Calculations with HSE06@PBE in GPAW provide the minimum direct gaps of the 9 crystals of space group R3 that contain selenium shown in the table below. The geometries were not optimised in this step, having previously been relaxed with r2SCAN. The column of mean atomic mass is obtained from the formula of each crystal rather than from the calculations.

```
crystal,minimum direct gap (eV),mean atomic mass (u)
LuAlGa2Se6,1.0,81.52
K6NbSbSe8,2.4,67.56
Na2TaNbSe6,1.6,79.37
Cd3SeS2,1.7,80.05
Ge7Te6Se,1.1,96.64
Zn3SeS2,2.9,56.54
Li2ZrSeO6,4.4,28.01
Cd3Se2S,1.5,87.87
K6TaNbSe8,2.9,71.26
```

As a rule, though with some exceptions, the crystals with a larger minimum direct gap are those with a lower mean atomic mass. Cd3SeS2 departs from this trend. Its minimum direct gap is larger than that of Na2TaNbSe6 (1.7 eV against 1.6 eV), yet its mean atomic mass is higher (80.05 u against 79.37 u). The minimum direct gap is largest for Li2ZrSeO6, at 4.4 eV, and smallest for LuAlGa2Se6, at 1.0 eV.